For 9 crystals of three elements, the mean nearest-neighbour distance and formation energy were calculated with UPET at the PET-OMat-S level. The results are given in the table.

```
crystal,structure,mean nearest-neighbour distance (Å),formation energy (eV/atom)
LiTa2Mo,Heusler,2.772,0.187
Si4Ge9Sn3,P3m1,2.493,0.080
CrGe2Se3,Immm,2.722,-0.201
Ni2PtSi,Pmm2,2.429,-0.343
TbYAl8,Imm2,2.776,-0.349
TaVSe8,P422,2.593,-0.446
Al3NiRu2,Pmmm,2.538,-0.701
Ti3TaN4,P-3m1,2.168,-1.380
Cs3RbCl4,Cmmm,3.567,-2.060
```

No systematic dependence of the formation energy on the mean nearest-neighbour distance can be discerned from these data. The mean nearest-neighbour distance ranges from 2.168 Å for Ti3TaN4 to 3.567 Å for Cs3RbCl4.